**Table of density, mean nearest-neighbour distance, band gap and effective electron mass for crystals of space group Amm2 that contain oxygen**

Included here are 14 crystals of space group Amm2 that contain oxygen, each with its density, mean nearest-neighbour distance, band gap and effective electron mass. The calculations were carried out in VASP 6.6.1 at the PBEsol level.

| crystal | density (g/cm³) | mean nearest-neighbour distance (Å) | band gap (eV) | electron mass (mₑ) |
|---|---|---|---|---|
| CaZnCd2O4 | 5.4 | 2.0768 | 0.52 | 0.14 |
| ZrGe2SnO6 | 5.5 | 2.0154 | 1.52 | 0.44 |
| TaNb2VO10 | 4.2 | 1.8127 | 1.83 | 1.07 |
| Na3TaNb2O9 | 5.2 | 2.0357 | 2.05 | 0.45 |
| Al3InO4 | 3.8 | 1.9373 | 2.15 | 0.99 |
| K2NaLiTa4O12 | 6.8 | 2.0629 | 2.23 | 0.45 |
| HfSnPb2O6 | 9.7 | 2.1336 | 2.33 | 0.32 |
| LaNbPb2O6 | 7.0 | 2.0659 | 2.43 | 0.55 |
| Li4TeSeO8 | 3.8 | 1.8126 | 2.46 | 0.69 |
| Mg2CrWO8 | 4.5 | 1.7636 | 2.59 | 3.20 |
| CaHf2PbO6 | 8.7 | 2.1203 | 3.19 | 0.75 |
| Ca2ZrSnO6 | 4.7 | 2.0926 | 3.24 | 0.41 |
| KHf2BiO6 | 8.4 | 2.1283 | 3.52 | 1.07 |
| Al4SiSnO10 | 4.2 | 1.8313 | 3.69 | 0.54 |

The mean density is 8.9 g/cm³ for the 3 crystals that contain hafnium and 5.0 g/cm³ for those that do not. Crystals with a higher density generally also have a larger mean nearest-neighbour distance, although the pattern is not without exceptions. One counter-example is Mg2CrWO8, whose density of 4.5 g/cm³ is higher than the 3.8 g/cm³ of Al3InO4. Even so, its mean nearest-neighbour distance is smaller, at 1.7636 Å compared with 1.9373 Å.